## Computed band gap and volume per atom: crystals of space group Fd-3m that contain oxygen

r2SCAN calculations in VASP give the band gap and volume per atom shown below for 10 crystals of space group Fd-3m that contain oxygen. The mean atomic mass is taken from the formula rather than computed.

| crystal | band gap (eV) | mean atomic mass (u) | volume per atom (Å³) |
|---|---|---|---|
| CsOs2O6 | 0.0 | 68 | 14.698 |
| Rh2Bi2O7 | 0.0 | 67 | 12.364 |
| Pb2As2O7 | 0.0 | 61 | 12.445 |
| CsGaO2 | 3.7 | 59 | 18.746 |
| La2Sn2O7 | 3.5 | 57 | 14.045 |
| Ti2Bi2O7 | 3.1 | 57 | 12.544 |
| VAgO3 | 0.9 | 41 | 12.023 |
| In2Si2O7 | 2.6 | 36 | 9.565 |
| MgZnO2 | 3.5 | 30 | 9.507 |
| Sc2Si2O7 | 4.3 | 23 | 9.142 |

Broadly, a crystal with a larger volume per atom also has a higher mean atomic mass. Compared with Rh2Bi2O7, La2Sn2O7 has a larger volume per atom (14.045 Å³, 12.364 Å³) and still a lower mean atomic mass (57 u, 67 u). CsGaO2 shows the largest volume per atom here (18.746 Å³), while Sc2Si2O7 shows the smallest (9.142 Å³).